## Crystals that contain silicon, with calculated density, minimum direct gap and effective electron mass

Listed below are 20 crystals that contain silicon together with their density, minimum direct gap and effective electron mass. The values come from r2SCAN calculations performed in VASP.

```
crystal,structure,density (g/cm³),minimum direct gap (eV),electron mass (mₑ)
SiO2,P6_3/mmc,2.0,6.048,0.60
SiCO4,I4_1md,3.0,5.864,0.48
BaHfSi3O9,P-6c2,4.6,5.528,0.61
HfSi2GeO8,C2,3.7,5.253,0.58
ZrHfSi2O8,Cm,5.2,4.987,2.04
Si3Ge3N8,P31c,4.3,4.193,0.37
Na2ZnSiO4,Pc,3.4,4.085,0.43
Si3Ge3N8,P-6,4.3,3.763,0.36
HfSi2SnO8,Cmmm,6.7,3.647,0.41
ZnSiO3,R-3c,4.4,3.499,0.34
Zn4Si3GeN8,P-4,5.2,3.455,0.30
Li4SiGeS6,P1,2.2,3.137,1.30
SnSiO4,P-42_1m,5.9,2.861,0.31
Zn2SiO4,Cmmm,5.5,2.638,0.28
Hf5SiN8,F-43m,10.0,1.581,0.31
TiSi4C5,Imm2,3.4,1.530,0.39
Si3As3N,P6_3/m,3.8,1.506,0.30
ZnAg2SiTe4,I-4,5.7,1.060,0.11
SiGe9,I-4m2,5.0,0.653,0.13
Si7Ge3,I-4m2,3.3,0.599,0.28
```

The effective electron masses and minimum direct gaps broadly follow each other: where the effective electron mass is larger, the minimum direct gap is mostly larger too. One departure concerns Li4SiGeS6 and Si3Ge3N8 (P31c). The effective electron mass is 1.30 mₑ for Li4SiGeS6 and 0.37 mₑ for Si3Ge3N8 (P31c), while the minimum direct gap is 3.137 eV and 4.193 eV respectively, so the minimum direct gap of Li4SiGeS6 is smaller despite the larger effective electron mass. Another exception concerns TiSi4C5 and Zn4Si3GeN8. Although the effective electron mass of TiSi4C5 (0.39 mₑ) is larger than that of Zn4Si3GeN8 (0.30 mₑ), the minimum direct gap of TiSi4C5 (1.530 eV) is smaller than that of Zn4Si3GeN8 (3.455 eV).